On the substitution energy, distance to the site's neighbours and change in volume per atom of point defects in crystals that contain magnesium

The table below lists the substitution energy, distance to the site's neighbours and change in volume per atom of 17 point defects in crystals that contain magnesium, all calculated at the SevenNet-0 level with SevenNet.

| crystal | crystal structure | defect | substitution energy (eV) | mean distance to neighbours (Å) | change in volume (%) |
|---|---|---|---|---|---|
| MgAl2O4 | Cmcm | H-doped, cell of 70 atoms | 5.6 | 2.07 | 0.884 |
| Mg3Nb6O11 | P-3m1 | P-doped, cell of 40 atoms | 4.9 | 2.40 | 1.662 |
| Mg2Hf3O8 | P6_3mc | Cu-doped, cell of 26 atoms | 4.7 | 2.14 | -0.039 |
| MgSb2O6 | P4_2/mnm | N-doped, cell of 36 atoms | 4.7 | 2.09 | 0.745 |
| MgZnO2 | R-3m | Cl-doped, cell of 28 atoms | 4.2 | 2.42 | 5.988 |
| MgGeN2 | Pna2_1 | Cu-doped, cell of 32 atoms | 3.3 | 2.09 | -0.639 |
| Mg4ZnHgSe2S4 | Cm | Bi-doped, cell of 24 atoms | 2.5 | 2.76 | 4.326 |
| MgCd2Se3 | Cmc2_1 | Cu-doped, cell of 24 atoms | 2.4 | 2.46 | -1.536 |
| MgPt5P | P4/mmm | Pb-doped, cell of 28 atoms | 2.1 | 2.91 | 2.200 |
| Mg3MoN4 | Pmn2_1 | Ga-doped, cell of 32 atoms | 1.1 | 2.00 | -0.808 |
| MgRuSn4 | I4/mcm | Fe-doped, cell of 24 atoms | 1.0 | 2.84 | -0.317 |
| Mg2SiGeO6 | R3 | Al-doped, cell of 40 atoms | 0.5 | 1.92 | 1.346 |
| Mg2AlIN2 | I-4m2 | Ga-doped, cell of 30 atoms | 0.3 | 2.02 | 0.239 |
| LiMg3Ag4 | Im-3m | Al-doped, cell of 32 atoms | 0.3 | 2.87 | -0.431 |
| Mg3ZnO4 | Pmm2 | F-doped, cell of 32 atoms | 0.3 | 2.22 | 1.691 |
| La2MgZn3Al4 | P-4m2 | Hg-doped, cell of 30 atoms | 0.3 | 2.73 | 1.175 |
| MgBe8CdCu2 | P-4m2 | Ni-doped, cell of 48 atoms | -0.6 | 2.60 | -0.366 |

Within this table, the change in volume per atom and the substitution energy show no clear relation to one another. If one separates the 4 crystals that contain zinc from the others, the mean change in volume per atom is 3.295 % in the first group and 0.226 % in the second.

All defects considered are neutral. Their energies are taken with respect to exchange of atoms with the pure elements.